This update covers 9 crystals that contain silicon, with the band gap and mean nearest-neighbour distance of each calculated with PBE+D3(BJ) in VASP.

```
crystal	band gap (eV)	mean nearest-neighbour distance (Å)
SiO2 (P6_222)	5.6	1.6179
SiGeO4 (P2_1)	4.0	1.6731
Si4PbC7 (P-6)	0.2	1.6975
Si3Ge3N8 (R-3m)	2.6	1.8974
Ti2SiO2 (I-4m2)	0.0	1.9679
Si5Ge4C3 (P3m1)	0.0	2.0947
SiSeS (Pban)	1.9	2.2041
SiS2 (rutile)	0.0	2.2341
SiPbAs2 (P3m1)	0.0	2.4635
```

The mean nearest-neighbour distance barely separates SiGeO4 from Si4PbC7, at 1.6731 Å and 1.6975 Å, while the band gap does, at 4.0 eV and 0.2 eV. As a rough rule here, the larger the mean nearest-neighbour distance, the smaller the band gap. The trend does not hold for SiSeS compared with Ti2SiO2. With 2.2041 Å against 1.9679 Å, SiSeS has the larger mean nearest-neighbour distance, but its band gap of 1.9 eV is larger than that of Ti2SiO2, which is 0.0 eV. The 3 crystals that contain oxygen have a mean band gap of 3.2 eV, compared with 0.8 eV for the rest.